The elastic constant C44, elastic constant C13 and Young's modulus of 9 crystals that contain aluminium were obtained from MACE-MPA-0 calculations run in MACE 0.3.16, and the results are tabulated here. The mean atomic mass was obtained from the formula of each crystal, not from the calculations.

| crystal | structure | mean atomic mass (u) | C44 (GPa) | C13 (GPa) | Young's modulus (GPa) |
|---|---|---|---|---|---|
| Al2InSb3 | P3m1 | 89.01 | 18.66 | 27.20 | 56 |
| Al5SbAs4 | I-4m2 | 55.64 | 44.41 | 61.93 | 83 |
| GdAlHg | P6_3/mmc | 128.27 | 48.21 | 42.48 | 105 |
| Al7GaNi4 | R3m | 41.11 | 45.89 | 71.43 | 126 |
| Mn2AlGaGe2 | P4mm | 58.64 | 49.13 | 70.14 | 134 |
| EuYAl6Ru4 | P6/mmm | 67.25 | 71.83 | 99.43 | 134 |
| NbAl5 | R-3c | 37.97 | 84.30 | 75.63 | 188 |
| Ti5AlRuC3 | R3m | 40.34 | 61.98 | 95.23 | 222 |
| YAl3Ga2N6 | P3m1 | 32.78 | 116.55 | 95.74 | 303 |

Where the elastic constant C44 was higher, the elastic constant C13 was usually higher too. GdAlHg and Al5SbAs4 went against this. With an elastic constant C44 of 48.21 GPa, GdAlHg exceeded Al5SbAs4, at 44.41 GPa, yet the elastic constant C13 of GdAlHg was 42.48 GPa and thus lower than the 61.93 GPa of Al5SbAs4. The elastic constant C13 ranged from 27.20 GPa for Al2InSb3 to 99.43 GPa for EuYAl6Ru4.